Computed values of ionisation energy and electron affinity for sheets that contain selenium

The table below lists the ionisation energy and electron affinity of 6 sheets that contain selenium. All values were calculated with revTPSS using VASP. The geometries had been obtained in advance by relaxation with PBE.

```
crystal      ionisation energy (eV)  electron affinity (eV)
SnSe2                         6.157                     5.3
SbAsTe2Se                     4.993                     4.3
Hf3Te2SeS3                    5.088                     4.8
Hf3TeSe2S3                    5.503                     4.9
Re3Te2Se2Br                   5.969                     5.1
Zr3Se5S                       5.814                     5.2
```

Crystals with a larger electron affinity tend to have a higher ionisation energy as well. Comparison of Zr3Se5S with Re3Te2Se2Br shows a departure from this pattern. The electron affinity of Zr3Se5S is larger (5.2 eV compared with 5.1 eV), whereas its ionisation energy is lower (5.814 eV compared with 5.969 eV). The electron affinity ranges from 4.3 eV for SbAsTe2Se to 5.3 eV for SnSe2.